This page gives calculated densities of states near the Fermi level for 10 crystals of three elements. The calculations were done in GPAW at the PBE+D3 level. All geometries were relaxed with PBEsol beforehand. Keep in mind that the mean atomic mass is worked out from the formula alone.

| crystal | structure | mean atomic mass (u) | DOS within 0.2 eV of the Fermi level (states/eV per atom) |
|---|---|---|---|
| CdCuS2 | P3m1 | 60 | 0.540 |
| Cu2PSe | R-3m | 59 | 0.525 |
| Au3IBr2 | I4/mmm | 146 | 0.387 |
| InAu3Sb | P2/m | 165 | 0.351 |
| Mg2CdBi2 | P-3m1 | 116 | 0.288 |
| ZnBeHg2 | P2_1 | 119 | 0.273 |
| Zn3BiP | Pmm2 | 87 | 0.240 |
| In2Ag3Au | P-6m2 | 125 | 0.229 |
| Zn3SbP | Pmm2 | 70 | 0.169 |
| Ag4AsBr | R-3m | 98 | 0.165 |

The density of states near the Fermi level ranges from 0.165 states/eV per atom for Ag4AsBr up to 0.540 states/eV per atom for CdCuS2. We see no clear connection between the density of states near the Fermi level and the mean atomic mass here. The mean density of states near the Fermi level is 0.227 states/eV per atom for the 3 crystals that contain zinc and 0.355 states/eV per atom for all other crystals in the table.